Using PET-OMat-S in UPET, we calculated the distance to the site's neighbours, substitution energy and change in volume per atom of 9 hafnium-doped crystals, which the table below summarizes.

```
crystal    crystal structure                      defect  mean distance to neighbours (Å)  substitution energy (eV)  change in volume (%)
ZrTiO4                 I-4m2  Hf-doped, cell of 30 atoms                           2.0716                     -0.39                 -0.31
TiO2                P4_2/mnm  Hf-doped, cell of 24 atoms                           2.0717                     -1.43                  3.01
Ta2NbN3                P-62c  Hf-doped, cell of 36 atoms                           2.2256                     -1.19                  0.57
Ni                       fcc  Hf-doped, cell of 27 atoms                           2.5455                     -1.30                  2.94
TiZn               CsCl type  Hf-doped, cell of 32 atoms                           2.7830                      0.07                  1.06
GaIn2Sb3                P3m1  Hf-doped, cell of 24 atoms                           2.8131                      0.79                  0.24
Sc4Ir7Si6              Im-3m  Hf-doped, cell of 34 atoms                           2.8782                      0.09                 -0.01
ThAu                    Cmcm  Hf-doped, cell of 24 atoms                           2.9949                      0.71                 -2.03
Ti2Sn               P6_3/mmc  Hf-doped, cell of 36 atoms                           3.0717                     -0.01                  0.71
```

Values of the substitution energy lie between -1.43 eV, for Hf-doped TiO2, and 0.79 eV, for Hf-doped GaIn2Sb3. Where the change in volume per atom is larger, the substitution energy is usually lower. The trend does not hold for Hf-doped TiZn and Hf-doped ZrTiO4. Although the change in volume per atom of Hf-doped TiZn is larger (1.06 % compared with -0.31 %), its substitution energy is higher, at 0.07 eV against -0.39 eV. The defects are neutral, and their energies refer to atoms exchanged with the pure elements.